### Table of density of states near the Fermi level and formation energy for crystals that contain indium

Below you will find 13 crystals that contain indium, each with its density of states near the Fermi level and formation energy as calculated in Quantum ESPRESSO with rev-vdW-DF2.

```
crystal,structure,DOS within 0.2 eV of the Fermi level (states/eV per atom),formation energy (eV/atom)
InBPN,P-6m2,0.87,1.869
In2PbTe2S2,R3m,0.61,-0.184
TaInPI,P3m1,0.57,-0.288
In4Se3,R-3m,0.44,-0.410
InAuIN,R3m,0.34,0.379
In3SbTe6,R3m,0.32,-0.214
InGe2BiTe5,P3m1,0.32,-0.172
InBSb2,Pmma,0.31,0.475
In4SnC2,R3m,0.30,0.717
In2GeTe4,R-3m,0.30,-0.199
GaInGe2Te5,R3m,0.30,-0.168
Ga3In2As2N3,R3m,0.19,-0.137
Ga2In2SbN3,P3m1,0.16,-0.128
```

Of the crystals in the table, InBPN has the highest density of states near the Fermi level (0.87 states/eV per atom) and Ga2In2SbN3 the lowest density of states near the Fermi level (0.16 states/eV per atom). Knowing the formation energy of a crystal here tells you little about its density of states near the Fermi level. If you separate out the 3 crystals that contain gallium, their mean density of states near the Fermi level is 0.22 states/eV per atom, compared with 0.44 states/eV per atom for the rest.